Crystals that contain indium: elastic constant C33, density, elastic constant C12 and volume per atom

The table lists the elastic constant C33, density, elastic constant C12 and volume per atom of 9 crystals that contain indium, as calculated with PBE+D3(BJ) in GPAW.

```json
[
  {"crystal": "In2S3 (R-3m)", "C33 (GPa)": 40.84, "density (g/cm³)": 4.93, "C12 (GPa)": 43.6, "volume per atom (Å³)": 21.953},
  {"crystal": "GaInS2 (P-3m1)", "C33 (GPa)": 40.38, "density (g/cm³)": 4.33, "C12 (GPa)": 27.1, "volume per atom (Å³)": 23.847},
  {"crystal": "GaInSe2 (R3m)", "C33 (GPa)": 36.63, "density (g/cm³)": 5.34, "C12 (GPa)": 22.4, "volume per atom (Å³)": 26.636},
  {"crystal": "Ga3InTeSe3 (P3m1)", "C33 (GPa)": 35.17, "density (g/cm³)": 5.30, "C12 (GPa)": 22.1, "volume per atom (Å³)": 26.950},
  {"crystal": "InSbTeSe2 (R3m)", "C33 (GPa)": 40.22, "density (g/cm³)": 6.35, "C12 (GPa)": 35.6, "volume per atom (Å³)": 27.308},
  {"crystal": "In2SeS (P3m1)", "C33 (GPa)": 37.38, "density (g/cm³)": 5.12, "C12 (GPa)": 24.6, "volume per atom (Å³)": 27.640},
  {"crystal": "GaIn3Se4 (P3m1)", "C33 (GPa)": 36.74, "density (g/cm³)": 5.41, "C12 (GPa)": 22.8, "volume per atom (Å³)": 28.018},
  {"crystal": "GaInTeSe (P-6m2)", "C33 (GPa)": 37.67, "density (g/cm³)": 5.48, "C12 (GPa)": 19.0, "volume per atom (Å³)": 29.618},
  {"crystal": "GaIn3Te4 (P3m1)", "C33 (GPa)": 34.23, "density (g/cm³)": 5.70, "C12 (GPa)": 17.2, "volume per atom (Å³)": 33.649}
]
```

For InSbTeSe2, a density of 6.35 g/cm³ is calculated, which is the highest in the table. The lowest density is that of GaInS2, 4.33 g/cm³. A tendency can be seen for the volume per atom to be larger in crystals whose density is higher. An exception is found for GaInSe2 and In2SeS: the density of GaInSe2 is higher (5.34 g/cm³ against 5.12 g/cm³), yet its volume per atom is smaller (26.636 Å³ against 27.640 Å³). For the densities on this page, the mean atomic mass (in u) is divided by the volume per atom (in Å³), and the result is multiplied by 1.6605 to express it in g/cm³.